Using PBE+D3(BJ) in VASP 6.6.1, we calculated the formation energy, minimum direct gap and lattice parameter a of 9 crystals of space group P3m1 that contain sulfur, which the table below summarizes.

| crystal | formation energy (eV/atom) | minimum direct gap (eV) | a (Å) |
|---|---|---|---|
| ZrHf2Se3S3 | -1.51 | 0.93 | 3.665 |
| ZrHfSnS6 | -1.30 | 1.53 | 3.632 |
| HfSn3SeS7 | -0.79 | 1.22 | 3.670 |
| Mo4TeSe3S4 | -0.76 | 0.47 | 3.238 |
| Mo4Se7S | -0.72 | 1.01 | 3.261 |
| ZnPbSeS | -0.48 | 0.32 | 3.918 |
| CdPbSeS | -0.41 | 0.32 | 4.140 |
| Sn3Se4S2 | -0.41 | 0.88 | 3.783 |
| In8Te3Se3S2 | -0.40 | 0.16 | 4.109 |

- Where the lattice parameter a is larger, the formation energy is usually higher too.
- Compared with Mo4TeSe3S4, ZrHf2Se3S3 has a larger lattice parameter a (3.665 Å against 3.238 Å) but a lower formation energy (-1.51 eV/atom against -0.76 eV/atom), contrary to the trend.
- Although their lattice parameter a is almost equal, at 3.665 Å for ZrHf2Se3S3 and 3.670 Å for HfSn3SeS7, the two differ clearly in formation energy: -1.51 eV/atom against -0.79 eV/atom.
- The largest lattice parameter a in the set belongs to CdPbSeS, at 4.140 Å, while Mo4TeSe3S4 has the smallest lattice parameter a, at 3.238 Å.

Such calculations leave open whether each crystal can be prepared. Some of them exist only on paper.